Calculated distance to the site's neighbours and change in volume per atom of point defects in crystals that contain zinc

For 11 point defects in crystals that contain zinc we calculated the distance to the site's neighbours and change in volume per atom with PBEsol, running VASP, and the results are summarised below.

```json
[
  {"crystal": "MgZn2Se3", "crystal structure": "P3m1", "defect": "B-doped, cell of 24 atoms", "mean distance to neighbours (Å)": 2.1412, "change in volume (%)": -2.73},
  {"crystal": "ZnSnSe2", "crystal structure": "Pm", "defect": "Au-doped, cell of 32 atoms", "mean distance to neighbours (Å)": 3.1873, "change in volume (%)": -1.21},
  {"crystal": "ZnCd4Se2S3", "crystal structure": "R3m", "defect": "P-doped, cell of 30 atoms", "mean distance to neighbours (Å)": 2.4739, "change in volume (%)": -0.18},
  {"crystal": "Zn4Cd2Te3Se3", "crystal structure": "P3m1", "defect": "16.7% Al", "mean distance to neighbours (Å)": 2.4409, "change in volume (%)": -0.07},
  {"crystal": "Mg2Zn2SeS3", "crystal structure": "Cm", "defect": "12.5% Ga, +1.6% biaxial strain in the (10-10) plane", "mean distance to neighbours (Å)": 2.4686, "change in volume (%)": 0.99},
  {"crystal": "Zn3Cd2S5", "crystal structure": "R3m", "defect": "Mg-doped, cell of 30 atoms", "mean distance to neighbours (Å)": 2.4520, "change in volume (%)": 1.08},
  {"crystal": "ZnCdTe2", "crystal structure": "P3m1", "defect": "Bi-doped, cell of 36 atoms", "mean distance to neighbours (Å)": 3.0152, "change in volume (%)": 1.62},
  {"crystal": "Zn3CdS4", "crystal structure": "P3m1", "defect": "4.17% Bi", "mean distance to neighbours (Å)": 2.6213, "change in volume (%)": 1.98},
  {"crystal": "MgZn5O6", "crystal structure": "P3m1", "defect": "20% Ga", "mean distance to neighbours (Å)": 1.9706, "change in volume (%)": 2.32},
  {"crystal": "Zn3Hg3TeSe5", "crystal structure": "P3m1", "defect": "20% Bi", "mean distance to neighbours (Å)": 2.8678, "change in volume (%)": 2.96},
  {"crystal": "Zn5TeS4", "crystal structure": "I-4m2", "defect": "25% I", "mean distance to neighbours (Å)": 2.8988, "change in volume (%)": 14.56}
]
```

We see no obvious link between distance to the site's neighbours and change in volume per atom in this set. Splitting the table, the 4 crystals that contain tellurium give a mean change in volume per atom of 4.77 %, the remainder 0.32 %. The distance to the site's neighbours hardly separates Zn3Hg3TeSe5 with 20% Bi (2.8678 Å) from Zn5TeS4 with 25% I (2.8988 Å), yet their changes in volume per atom are 2.96 % and 14.56 %. At the top end, Zn5TeS4 with 25% I reaches a change in volume per atom of 14.56 %, and at the bottom end B-doped MgZn2Se3 has -2.73 %.